Computed longitudinal speed of sound, elastic constant C44 and Poisson's ratio of crystals that contain tantalum

This table holds calculated values, not measured ones: the longitudinal speed of sound, elastic constant C44 and Poisson's ratio of 7 crystals that contain tantalum, obtained with optB88-vdW in VASP 6.6.1.

```
crystal	longitudinal speed of sound (km/s)	C44 (GPa)	Poisson's ratio
TaIr3 (Cu3Au type)	5.37	244.6	0.241
TaAlRu2 (Heusler)	6.00	122.9	0.275
TaW2Mo (Heusler)	5.05	100.3	0.319
Ta3In (P4/mmm)	4.17	92.3	0.301
TaNiSi (half-Heusler)	5.31	70.3	0.338
TaNbW2 (Heusler)	4.73	69.0	0.352
TiTaW2 (Heusler)	4.47	60.2	0.378
```

On the whole, the longitudinal speed of sound is higher where the elastic constant C44 is higher, though not in every case. The tendency does not hold for Ta3In and TaNbW2. The elastic constant C44 of Ta3In is 92.3 GPa and that of TaNbW2 is 69.0 GPa, but the longitudinal speed of sound of Ta3In, 4.17 km/s, is lower than the 4.73 km/s of TaNbW2. The longitudinal speed of sound ranges from 4.17 km/s for Ta3In to 6.00 km/s for TaAlRu2.